The table lists the mean nearest-neighbour distance and electron affinity of 8 single layers, calculated with PBEsol in the unnamed plane-wave code.

| crystal | mean nearest-neighbour distance (Å) | electron affinity (eV) |
|---|---|---|
| SnS | 2.56 | 3.2 |
| CdPb2Br6 | 2.83 | 3.9 |
| MoS2 | 2.39 | 4.2 |
| BiSbTeS2 | 2.79 | 4.9 |
| InClO | 2.27 | 4.9 |
| NiHgCl4 | 2.42 | 5.5 |
| MnNiCl4 | 2.40 | 5.6 |
| ZrHfSnSe6 | 2.67 | 5.7 |

With 2.83 Å, CdPb2Br6 has the largest mean nearest-neighbour distance of all, while the mean nearest-neighbour distance of InClO, 2.27 Å, is the smallest in the table. The mean nearest-neighbour distance does not follow the electron affinity in any recognisable way within this table.